### Computed minimum direct gaps for crystals that contain arsenic

Using FLEUR and PW91, we obtained the minimum direct gaps of 12 crystals that contain arsenic, listed in the table that follows. Before the calculations reported here, each structure was relaxed with PBE. The mean atomic mass in the table is not a calculated quantity. It follows directly from the chemical formula.

```
crystal       structure  mean atomic mass (u)  minimum direct gap (eV)
Li4AsH           I4_1/a                    17                     1.43
Al5As2P3          I-4m2                    38                     1.59
Al2AsP             P3m1                    40                     1.86
Al3GaAs2P2         Pmm2                    45                     1.49
AlGa3As2P2         Amm2                    56                     0.98
Li2CeAs2          P-3m1                    61                     0.67
Ga2AsP              R3m                    61                     0.66
Cs2CuAsCl6        Fm-3m                    62                     1.41
Al2In2SbAs2P         Pm                    73                     0.29
In5AsP4           I-4m2                    77                     0.16
Ca2Mg4Bi3As          Cm                    88                     0.47
Sr2TlAsI2         P-6m2                   118                     0.62
```

On the whole, the mean atomic mass falls as the minimum direct gap rises. Compare Al2AsP and Li4AsH. Al2AsP has the larger minimum direct gap, 1.86 eV against 1.43 eV, yet the mean atomic mass of Al2AsP, at 40 u, is higher than the 17 u of Li4AsH.

Al2AsP has the largest minimum direct gap in the table, at 1.86 eV, and In5AsP4 has the smallest minimum direct gap, at 0.16 eV. Li4AsH and Cs2CuAsCl6 have almost the same minimum direct gap (1.43 eV and 1.41 eV) but a clearly different mean atomic mass: 17 u against 62 u.